Computed formation energy, volume per atom and net spin moment per atom: crystals that contain gadolinium

We calculated the formation energy, volume per atom and net spin moment per atom for 16 crystals that contain gadolinium and collected the results in the table below. The method was PBE+U, and the program was VASP 6.6.1. The column with the mean atomic mass was taken from the formulas, not from the calculations.

| crystal | structure | formation energy (eV/atom) | volume per atom (Å³) | net moment per atom (μB) | mean atomic mass (u) |
|---|---|---|---|---|---|
| GdNb6Sn4Pb | R-3m | -0.246 | 21.48 | 0.583 | 116 |
| GdFe12C6 | R-3m | 0.014 | 9.45 | 0.360 | 47 |
| Gd4Cu5P7 | I-42m | -0.799 | 17.35 | 1.775 | 73 |
| Gd5Ga2As | Amm2 | -0.660 | 26.70 | 4.755 | 125 |
| CsLi3Gd2Te5 | Cmcm | -1.460 | 32.39 | 0.000 | 101 |
| LaGdCo10 | Pmmm | -0.054 | 14.23 | 0.587 | 74 |
| GdCdBi2 | P6/mmm | -0.330 | 30.68 | 0.000 | 172 |
| Gd3YO6 | R-3 | -3.898 | 15.91 | 0.000 | 66 |
| Gd2Fe15Co2 | R-3m | 0.007 | 13.60 | 1.271 | 67 |
| Gd2Au2Pb | P4/mbm | -0.751 | 25.25 | 2.908 | 183 |
| Gd2Cd3Bi4 | Cmce | -0.242 | 29.41 | 1.633 | 165 |
| GdAgRh | Pnma | -0.450 | 20.69 | 2.370 | 123 |
| Gd2HfO5 | Cmcm | -3.926 | 16.32 | 0.000 | 72 |
| Sr2GdAu8Sn3 | Pnnm | -0.536 | 23.60 | 0.520 | 162 |
| Ba2Ca2GdGe9 | R3m | -0.359 | 24.33 | 0.522 | 83 |
| GdAlGa2 | R-3m | -0.493 | 19.88 | 0.000 | 81 |

The formation energy was highest for GdFe12C6 at 0.014 eV/atom and lowest for Gd2HfO5 at -3.926 eV/atom. In this set of crystals, the volume per atom told us little about the formation energy. We saw no clear pattern between them.

These results did not show whether each of the crystals can be made in practice, and some of them exist only on paper.